Calculated values of Poisson's ratio and mean nearest-neighbour distance for crystals that contain silicon

For 13 crystals that contain silicon, the Poisson's ratio and mean nearest-neighbour distance were calculated with PET-MAD-S 1.6 using UPET. The results are given in the table below.

```json
[
  {"crystal": "Li4La4Si5Ge (Cm)", "Poisson's ratio": 0.227, "mean nearest-neighbour distance (Å)": 2.71},
  {"crystal": "Si5Ge5SnC (Pm)", "Poisson's ratio": 0.255, "mean nearest-neighbour distance (Å)": 2.26},
  {"crystal": "HfTaSiC (R3m)", "Poisson's ratio": 0.311, "mean nearest-neighbour distance (Å)": 2.34},
  {"crystal": "WMo2Si6 (C222)", "Poisson's ratio": 0.202, "mean nearest-neighbour distance (Å)": 2.56},
  {"crystal": "ZrSiC2 (P6_3mc)", "Poisson's ratio": 0.309, "mean nearest-neighbour distance (Å)": 1.96},
  {"crystal": "Ti2WMoSi4Ge4 (C2)", "Poisson's ratio": 0.198, "mean nearest-neighbour distance (Å)": 2.56},
  {"crystal": "WSiGe (Cmme)", "Poisson's ratio": 0.179, "mean nearest-neighbour distance (Å)": 2.61},
  {"crystal": "Pd4SiGe3 (Pm)", "Poisson's ratio": 0.319, "mean nearest-neighbour distance (Å)": 2.48},
  {"crystal": "Pt4SiSn3 (Pm)", "Poisson's ratio": 0.359, "mean nearest-neighbour distance (Å)": 2.58},
  {"crystal": "TiVSi2 (Cmmm)", "Poisson's ratio": 0.305, "mean nearest-neighbour distance (Å)": 2.52},
  {"crystal": "ZrHfTaSi (Pm)", "Poisson's ratio": 0.341, "mean nearest-neighbour distance (Å)": 2.69},
  {"crystal": "Pd4Si3Ge (Pm)", "Poisson's ratio": 0.311, "mean nearest-neighbour distance (Å)": 2.45},
  {"crystal": "PdSi (P2_13)", "Poisson's ratio": 0.432, "mean nearest-neighbour distance (Å)": 2.54}
]
```

No clear relation between the Poisson's ratio and the mean nearest-neighbour distance was found in this table. Among these crystals, the Poisson's ratio reached its maximum of 0.432 for PdSi and its minimum of 0.179 for WSiGe.

These results do not indicate whether every crystal can be made. Some of the structures exist only as theoretical proposals.